Mean nearest-neighbour distance, density and band gap for a set of crystals of four elements

Calculations with r2SCAN in VASP have given us the mean nearest-neighbour distance, density and band gap of 7 crystals of four elements, which are set out in the table below. No calculation stands behind the mean atomic mass, which we obtained from the formula of each crystal.

```
crystal,structure,mean atomic mass (u),mean nearest-neighbour distance (Å),density (g/cm³),band gap (eV)
LaYSi2O7,C2/m,36.0,1.753,4.36,5.248
ZnCd2WN4,Pc,66.3,1.991,7.70,1.799
Al3Ga4P3N4,Cm,36.3,2.016,4.19,0.709
Li2Ta2CdO7,I4/mmm,50.0,2.025,7.13,2.466
Na3Ga2In3N6,P-6,45.5,2.029,5.22,0.000
Ta2MoCN2,Pm,83.0,2.072,12.13,0.000
Cu2Ag2TeSe,P4mm,91.6,2.684,8.04,0.000
```

Among these crystals, Ta2MoCN2 has the highest density, at 12.13 g/cm³, while Al3Ga4P3N4 has the lowest, at 4.19 g/cm³. As the density becomes higher, the mean atomic mass generally becomes higher as well, though a few crystals may depart from this pattern. The comparison between LaYSi2O7 and Al3Ga4P3N4 runs the other way. Although the density of LaYSi2O7 is higher, at 4.36 g/cm³ against 4.19 g/cm³, its mean atomic mass is lower, at 36.0 u against 36.3 u. The comparison between Al3Ga4P3N4 and LaYSi2O7 is decided by the space each atom occupies. The atoms of Al3Ga4P3N4 are heavier, but with a volume per atom of 14.405 Å³ against 13.725 Å³ they are spread out enough that Al3Ga4P3N4 ends up the less dense crystal, since density is the mean atomic mass divided by the volume per atom.